Films with (110) faces compared by electron affinity, mean nearest-neighbour distance and minimum direct gap

The table below lists the electron affinity, mean nearest-neighbour distance and minimum direct gap of 8 films with (110) faces. I calculated all values with PBEsol in GPAW 26.7.0.

```
crystal       crystal structure                     film  electron affinity (eV)  mean nearest-neighbour distance (Å)  minimum direct gap (eV)
Cs2RbI3(110)             I4/mmm                   11.3 Å                   1.587                                 3.69                      3.9
BaPbTe2(110)                  –  10 Å, Pb at the surface                   4.552                                 3.20                      0.9
GaAs(110)           zinc blende                   10.1 Å                   4.265                                 2.45                      1.0
AlAs(110)           zinc blende                   12.1 Å                   4.450                                 2.45                      1.5
SiTe2(110)                I-42d                    6.7 Å                   4.153                                 2.42                      1.1
SrO(110)              rock salt                    7.2 Å                   1.294                                 2.37                      2.0
Mg2CdO3(110)             I4/mmm                    8.9 Å                   3.206                                 2.13                      2.2
Ta2O5(110)                 C2/c                    9.1 Å                   3.632                                 1.89                      3.1
```

Crystals with a larger electron affinity mostly turn out to have a smaller minimum direct gap. Ta2O5(110) and SrO(110) break the pattern. With 3.632 eV, Ta2O5(110) has the larger electron affinity (against 1.294 eV for SrO(110)), while its minimum direct gap of 3.1 eV is larger than the 2.0 eV of SrO(110). The electron affinities range from 1.294 eV for SrO(110) up to 4.552 eV for BaPbTe2(110). On average, the electron affinity is 2.711 eV for the 3 crystals that contain oxygen and 3.801 eV for the rest.